## Calculated band gap, Debye temperature, elastic constant C12 and formation energy of crystals of space group Fm-3m

Listed below are the band gap, Debye temperature, elastic constant C12 and formation energy of 11 crystals of space group Fm-3m. All values were calculated with r2SCAN in GPAW.

```
crystal     band gap (eV)  elastic Debye temperature (K)  C12 (GPa)  formation energy (eV/atom)
Cd6Mo                 0.0                         253.22      66.17                      0.1223
Rb2PbCl6              1.6                         154.24      11.34                     -1.5760
Cs2PtI6               0.7                          99.19       7.81                     -1.1383
Rb2SnCl6              3.1                         172.53      11.20                     -1.7615
Rb2PtCl6              2.1                         171.43      11.95                     -1.4892
HfTiBr6               0.0                         222.90       8.83                     -1.4700
Zn6Mo                 0.0                         349.35      87.71                     -0.0384
K2PtCl6               2.0                         190.65      13.81                     -1.4563
Cu7W                  0.0                         335.39     154.78                      0.3593
Rh7W                  0.0                         477.74     206.31                     -0.1007
Cs2AgBiBr6            1.6                         142.22      16.19                     -1.4258
```

The crystals with a higher elastic constant C12 mostly also have a higher Debye temperature. Compared with HfTiBr6, Cs2AgBiBr6 has the higher elastic constant C12 (16.19 GPa against 8.83 GPa), yet its Debye temperature is lower, at 142.22 K against 222.90 K.